**Values of ionisation energy and minimum direct gap for films that contain strontium**

For each of 9 films that contain strontium, the table gives the ionisation energy and minimum direct gap as calculated with PBEsol in GPAW.

<table>
<tr><th>crystal</th><th>crystal structure</th><th>film</th><th>ionisation energy (eV)</th><th>minimum direct gap (eV)</th></tr>
<tr><td>Sr2SO(11-20)</td><td>R-3m</td><td>3.9 Å</td><td>4.28</td><td>2.4</td></tr>
<tr><td>SrF2(111)</td><td>fluorite</td><td>6.6 Å</td><td>7.72</td><td>6.5</td></tr>
<tr><td>SrSe(110)</td><td>rock salt</td><td>6.6 Å</td><td>3.78</td><td>1.1</td></tr>
<tr><td>SrCl2(111)</td><td>fluorite</td><td>8.0 Å</td><td>7.23</td><td>5.5</td></tr>
<tr><td>Sr4H7Cl(001)</td><td>–</td><td>14 Å, Cl at the surface</td><td>5.57</td><td>3.4</td></tr>
<tr><td>SrCaF4(11-20)</td><td>R-3m</td><td>7.9 Å</td><td>6.67</td><td>5.7</td></tr>
<tr><td>SrZnNF(100)</td><td>P4/nmm</td><td>5.5 Å</td><td>3.55</td><td>0.8</td></tr>
<tr><td>Sr2IN(11-20)</td><td>R-3m</td><td>4.0 Å</td><td>2.90</td><td>1.1</td></tr>
<tr><td>SrCd2SbP(11-20)</td><td>P3m1</td><td>4.5 Å</td><td>4.42</td><td>1.1</td></tr>
</table>

Of the crystals listed, SrF2(111) has the highest ionisation energy (7.72 eV) and Sr2IN(11-20) the lowest (2.90 eV). The table shows a broad positive relation between minimum direct gap and ionisation energy: a larger minimum direct gap usually accompanies a higher ionisation energy. An exception is Sr2SO(11-20): its minimum direct gap is larger than that of SrCd2SbP(11-20) (2.4 eV against 1.1 eV), yet its ionisation energy is lower (4.28 eV against 4.42 eV).